### Computed cohesive energies of crystals that contain nitrogen

We calculate the cohesive energies of 6 crystals that contain nitrogen with Hartree-Fock in VASP 6.6.1 and collect the values in the table below. All structures were relaxed with r2SCAN+rVV10 before these calculations. The formula alone fixes the mean atomic mass, so it is not a calculated result.

```
crystal    structure  cohesive energy (eV/atom)  mean atomic mass (u)
BN              Fmm2                      4.939                 12.41
BN          P6_3/mmc                      4.939                 12.41
BN             P-6m2                      4.936                 12.41
BN       zinc blende                      4.721                 12.41
BN          wurtzite                      4.699                 12.41
B3PN2           Cmcm                      3.979                 15.24
```

In most pairs of crystals, the one with the higher mean atomic mass has the lower cohesive energy.